### Calculated band gap and electron affinity of films with (010) faces

Listed: 11 films with (010) faces, with their band gap and electron affinity from r2SCAN calculations in the unnamed plane-wave code. Structural relaxation was done separately, with PBEsol.

```
crystal	crystal structure	film	band gap (eV)	electron affinity (eV)
RbCuBr3(010)	Pbcn	18.3 Å	0.492	4.858
Si3GeC(010)	Cm	3.5 Å	1.005	4.309
Ge4Sn2Te3Se3(010)	Cm	18.8 Å	0.441	4.057
Al3InAs4(010)	Cm	10.2 Å	1.721	3.833
ScGe2SbTe5(010)	Cm	5.9 Å	1.080	3.629
MgZn3O4(010)	Cm	4.9 Å	2.333	3.627
Ga3AlN4(010)	Cm	7.9 Å	2.385	3.609
SrCaCd4Sb4(010)	C2/m	7.0 Å	0.731	3.492
Zn2SeS(010)	Cm	9.7 Å	2.663	3.435
In2Ag3BiO6(010)	C2/m	10.2 Å	1.836	3.345
Cs3Rb3IBr2Cl3(010)	Cmm2	8.7 Å	4.610	0.745
```

- Electron affinity: maximum 4.858 eV (RbCuBr3(010)), minimum 0.745 eV (Cs3Rb3IBr2Cl3(010)).
- Crystals with a larger band gap mostly have a smaller electron affinity.
- An exception: the band gap of Al3InAs4(010) is larger than that of SrCaCd4Sb4(010) (1.721 eV against 0.731 eV), but its electron affinity is larger (3.833 eV against 3.492 eV).